The following values of maximum gap near the Fermi level and maximum shift of a host atom were obtained from PBEsol calculations in Quantum ESPRESSO for 11 lithium interstitials.

\begin{tabular}{lrrrr}
\hline
crystal & crystal structure & defect & max. gap near the Fermi level (eV) & max. shift of a host atom (Å) \\
\hline
Al3As2P & I-4m2 & Li interstitial, cell of 31 atoms & 1.26 & 0.05 \\
Si & diamond & Li interstitial, cell of 55 atoms & 0.45 & 0.08 \\
GeC3 & P-4m2 & Li interstitial, cell of 33 atoms & 1.21 & 0.08 \\
ZrTi3O8 & Cm & Li interstitial, cell of 37 atoms & 2.56 & 0.09 \\
Al2GaN3 & P3m1 & Li interstitial, cell of 25 atoms & 2.89 & 0.09 \\
GaAlN2 & P-4m2 & Li interstitial, cell of 33 atoms & 2.79 & 0.11 \\
In2O3 & Ia-3 & Li interstitial, cell of 41 atoms & 1.01 & 0.14 \\
SiO2 & P3\_221 & Li interstitial, cell of 28 atoms & 5.48 & 0.17 \\
Hf3N4 & I-43d & Li interstitial, cell of 29 atoms & 1.03 & 0.18 \\
Zn2SeS & P-4m2 & Li interstitial, +2\% biaxial strain in the (001) plane, cell of 33 atoms & 1.44 & 0.18 \\
SiGeS2O2 & C2 & Li interstitial, cell of 25 atoms & 1.24 & 0.29 \\
\hline
\end{tabular}

The maximum gap near the Fermi level ranges from 0.45 eV for the Li interstitial in Si to 5.48 eV for the Li interstitial in SiO2. Knowing the maximum gap near the Fermi level of a crystal in this table gives no clear indication of its maximum shift of a host atom. Although the maximum gap near the Fermi level of the Li interstitial in Al3As2P (1.26 eV) is close to that of the Li interstitial in SiGeS2O2 (1.24 eV), their maximum shift of a host atom differs clearly: 0.05 Å against 0.29 Å.